I calculated the volume per atom and density for 8 crystals of three elements with PET-OMAD-S, using UPET, and list the results below. I did not calculate the mean atomic mass. It follows from the chemical formula.

| crystal | volume per atom (Å³) | density (g/cm³) | mean atomic mass (u) |
|---|---|---|---|
| K4NaCl5 (Immm) | 28.76 | 2.06 | 35.7 |
| LiYTe2 (R-3m) | 27.51 | 5.30 | 87.8 |
| Mg6Bi3Sb (Cm) | 27.08 | 5.49 | 89.5 |
| InCuAu (half-Heusler) | 19.64 | 10.58 | 125.1 |
| Sc4AsP3 (Pm-3m) | 18.51 | 3.90 | 43.5 |
| Be4TeS3 (P-43m) | 16.03 | 3.36 | 32.5 |
| TaVSi4 (P2) | 13.45 | 7.08 | 57.4 |
| ZrTi2N3 (P-3m1) | 10.11 | 6.27 | 38.2 |

The density ranges from 2.06 g/cm³ for K4NaCl5 to 10.58 g/cm³ for InCuAu. As a rule, a higher mean atomic mass goes with a higher density in this table, with some exceptions. LiYTe2 and ZrTi2N3 go against this: LiYTe2 has the higher mean atomic mass of the two (87.8 u against 38.2 u), yet its density is lower (5.30 g/cm³ against 6.27 g/cm³). Density depends only on the mean atomic mass and the volume per atom. LiYTe2 has the heavier atoms, but each takes up 27.51 Å³ against 10.11 Å³ in ZrTi2N3, and that is enough to make LiYTe2 the less dense crystal.